Table of change in volume per atom, substitution energy and distance to the site's neighbours for point defects in crystals that contain sulfur

Listed here are 11 point defects in crystals that contain sulfur and their change in volume per atom, substitution energy and distance to the site's neighbours, each value calculated by SevenNet with SevenNet-l3i5.

| crystal | crystal structure | defect | change in volume (%) | substitution energy (eV) | mean distance to neighbours (Å) |
|---|---|---|---|---|---|
| LuVS4 | I4_1/amd | Hf-doped, cell of 36 atoms | 2.1 | -1.263 | 2.357 |
| Mg3Pb4Se4S3 | R3m | Cl-doped, cell of 42 atoms | 0.0 | -0.916 | 3.028 |
| CdCu2SiS4 | Pmn2_1 | Ga-doped, cell of 32 atoms | 1.3 | 0.201 | 2.297 |
| MgCdS2 | P3m1 | In-doped, cell of 36 atoms | 0.3 | 0.247 | 2.506 |
| MnS | R-3m | Cd-doped, cell of 28 atoms | 2.8 | 0.472 | 2.678 |
| Ge3TeSeS | Cm | P-doped, cell of 24 atoms | -1.9 | 0.760 | 2.492 |
| NbSnS2 | P6_3/mmc | Mn-doped, cell of 32 atoms | -2.0 | 0.928 | 2.612 |
| Zn2TeS | R3m | P-doped, cell of 28 atoms | -0.3 | 0.998 | 2.358 |
| AlInCu2S4 | I-4 | Pb-doped, cell of 32 atoms | 4.9 | 1.366 | 2.796 |
| Mg2Zn2Se3S | P3m1 | P-doped, cell of 32 atoms | 0.9 | 2.276 | 2.433 |
| KLuS2 | C2/m | P-doped, −1.5% biaxial strain in the (10-10) plane, cell of 36 atoms | 0.3 | 2.714 | 2.686 |

The change in volume per atom of Pb-doped AlInCu2S4, 4.9 %, is the largest in the table. That of Mn-doped NbSnS2, -2.0 %, is the smallest. No clear relation between substitution energy and change in volume per atom shows in this table.

All defects are neutral, with energies referred to atoms exchanged with the pure elements.